## Crystals of space group R-3m that contain oxygen compared by mean nearest-neighbour distance and band gap

Listed below are 12 crystals of space group R-3m that contain oxygen together with their mean nearest-neighbour distance and band gap, as calculated in VASP at the revTPSS level.

| crystal | mean nearest-neighbour distance (Å) | band gap (eV) |
|---|---|---|
| Ca3P2O8 | 1.727 | 5.7 |
| Ca2MgP2O8 | 1.696 | 5.0 |
| K2CdSe2O6 | 1.981 | 4.0 |
| Rb2CdSe2O6 | 2.014 | 4.0 |
| Cs2CdSe2O6 | 2.055 | 3.9 |
| Na2CdSe2O6 | 1.910 | 3.9 |
| Tl2CdSe2O6 | 1.994 | 3.1 |
| HfSiO4 | 1.953 | 1.7 |
| HfTiO4 | 2.106 | 1.6 |
| LiCoO2 | 1.964 | 1.4 |
| NiO | 2.080 | 1.3 |
| AgBiO2 | 2.147 | 0.9 |

The largest band gap in the table belongs to Ca3P2O8, at 5.7 eV, and the smallest to AgBiO2, at 0.9 eV. As a general trend, a crystal with a larger mean nearest-neighbour distance tends to have a smaller band gap. Compare Rb2CdSe2O6 with HfSiO4. The mean nearest-neighbour distance is 2.014 Å for Rb2CdSe2O6 and 1.953 Å for HfSiO4, so Rb2CdSe2O6 has the larger mean nearest-neighbour distance, but its band gap is larger: 4.0 eV against 1.7 eV.